### Computed band gap, mean nearest-neighbour distance and work function for films with (010) faces that contain nitrogen

For 10 films with (010) faces that contain nitrogen, the table gives the band gap, mean nearest-neighbour distance and work function obtained from r2SCAN calculations in VASP 6.6.1.

```
crystal         crystal structure    film  band gap (eV)  mean nearest-neighbour distance (Å)  work function (eV)
Ta3CN2(010)                  Amm2  13.5 Å            0.0                               2.0537               4.596
Ta5NbC3N3(010)               Amm2  13.6 Å            0.0                               2.0687               4.535
Nb3CN2(010)                  Amm2   4.6 Å            0.0                               2.0150               4.110
ZrMo2N3(010)               Cmc2_1  22.5 Å            0.0                               2.1611               3.907
Nb2CrCN2(010)                Imm2   8.6 Å            0.0                               2.0788               3.400
Ti2CN(010)                   Cmmm  10.6 Å            0.0                               2.0723               3.363
ZrHf2TiN4(010)               C2/m   4.7 Å            0.0                               2.1564               3.332
ZrHfN2(010)                  Pmmn   4.5 Å            0.0                               2.1857               2.717
Zr2NbCN2(010)                Imm2   4.5 Å            0.0                               2.1782               2.644
Zr2Hf3N5(010)                Immm   6.8 Å            0.0                               2.2026               2.066
```

At 2.2026 Å, the mean nearest-neighbour distance of Zr2Hf3N5(010) is the largest in the set. That of Nb3CN2(010), 2.0150 Å, is the smallest. Taken over the whole table, a smaller mean nearest-neighbour distance is mostly found together with a larger work function. The tendency does not hold for ZrMo2N3(010) and Ti2CN(010). Of the two, ZrMo2N3(010) has the larger work function (3.907 eV against 3.363 eV), while its mean nearest-neighbour distance is larger: 2.1611 Å against 2.0723 Å.